# Maximum atomic spin moment and gap between filled and empty levels of point defects in crystals that contain oxygen

The table holds 6 point defects in crystals that contain oxygen. It lists their maximum atomic spin moment and gap between filled and empty levels. GPAW 26.7.0 was used to compute these with HSE06@PBE. The geometry of each crystal was first relaxed with PBE.

| crystal | crystal structure | defect | max. spin moment of an atom (μB) | gap between filled and empty levels (eV) |
|---|---|---|---|---|
| HgSO4 | – | Ga-doped, sheet, cell of 24 atoms | 0.40 | 1.43 |
| MgZnO2 | P3m1 | 5.56% N, +2.4% biaxial strain in the (0001) plane | 0.24 | 1.82 |
| SiO2 | P3_221 | Si vacancy, cell of 26 atoms | 0.58 | 0.94 |
| HfO2 | P4_2/nmc | Hf vacancy, +1% biaxial strain in the (001) plane, cell of 23 atoms | 0.41 | 1.61 |
| ZrHfO4 | P-4m2 | Bi-doped, cell of 24 atoms | 0.16 | 0.90 |
| YAlO3 | R3 | 16.7% P | 0.27 | 0.81 |

In this table, the maximum atomic spin moment and the gap between filled and empty levels show no clear relation. The gap between filled and empty levels ranges from 0.81 eV to 1.82 eV. The low end is YAlO3 with 16.7% P. The high end is MgZnO2 with 5.56% N.